**Calculated lattice parameter b and maximum zone-centre phonon frequency without LO shift of crystals of space group Pmmm that contain nitrogen**

For 7 crystals of space group Pmmm that contain nitrogen we collect here the lattice parameter b and maximum zone-centre phonon frequency without LO shift, obtained from calculations with r2SCAN in VASP.

| crystal | b (Å) | max. phonon at Γ, no LO shift (cm⁻¹) |
|---|---|---|
| Sc2AlGaN4 | 4.3567 | 720 |
| Sc3AlN4 | 4.4513 | 699 |
| Sc2GaInN4 | 4.5349 | 636 |
| YSc2AlN4 | 4.6237 | 657 |
| YSc2GaN4 | 4.6647 | 624 |
| YSc2InN4 | 4.7007 | 617 |
| YSc2BN4 | 4.7246 | 740 |

Knowing the lattice parameter b of a crystal here tells us little about its maximum zone-centre phonon frequency without LO shift, since the two do not appear to be related in any clear way. The lattice parameter b is largest for YSc2BN4 (4.7246 Å) and smallest for Sc2AlGaN4 (4.3567 Å). For the 4 crystals that contain yttrium, the lattice parameter b averages 4.6784 Å. The other crystals in the table average 4.4476 Å. No simple group trend appears in YSc2BN4 4.7246 Å, YSc2AlN4 4.6237 Å, YSc2GaN4 4.6647 Å, YSc2InN4 4.7007 Å: as one element moves down its group, the lattice parameter b does not change monotonically.